**Computed surface energy, electron affinity and ionisation energy of films with (0001) faces**

Calculations with r2SCAN in the unnamed code were carried out for 10 films with (0001) faces. The table lists the resulting surface energy, electron affinity and ionisation energy.

| crystal | crystal structure | film | surface energy (J/m²) | electron affinity (eV) | ionisation energy (eV) |
|---|---|---|---|---|---|
| In2O3(0001) | R-3c | 12.3 Å | 1.368 | 4.6 | 6.40 |
| MgGeO3(0001) | R-3 | 4.6 Å | 1.160 | 1.2 | 5.14 |
| SiO2(0001) | P3_221 | 16.3 Å | 2.570 | 4.2 | 8.71 |
| LiNbO3(0001) | R-3 | 14.2 Å | 0.330 | 2.6 | 7.01 |
| Ge3N4(0001) | P6_3/m | 7.7 Å | 2.285 | 5.0 | 6.16 |
| SnO2(0001) | P3_221 | 12.5 Å | 0.436 | 5.5 | 7.58 |
| Ti2O3(0001) | R-3c | 7.0 Å | 1.839 | 3.3 | 3.36 |
| MgTiO3(0001) | R-3 | 18.5 Å | 1.209 | 2.0 | 6.01 |
| MgNiO3(0001) | R-3 | 13.5 Å | 1.003 | 6.5 | 7.62 |
| InCu3O2(0001) | R-3m | 9.7 Å | 0.182 | 4.4 | 4.49 |

SiO2(0001) came out with the highest surface energy, 2.570 J/m². At the other end, InCu3O2(0001) gave 0.182 J/m². Across these crystals, the ionisation energy gave no useful indication of the surface energy.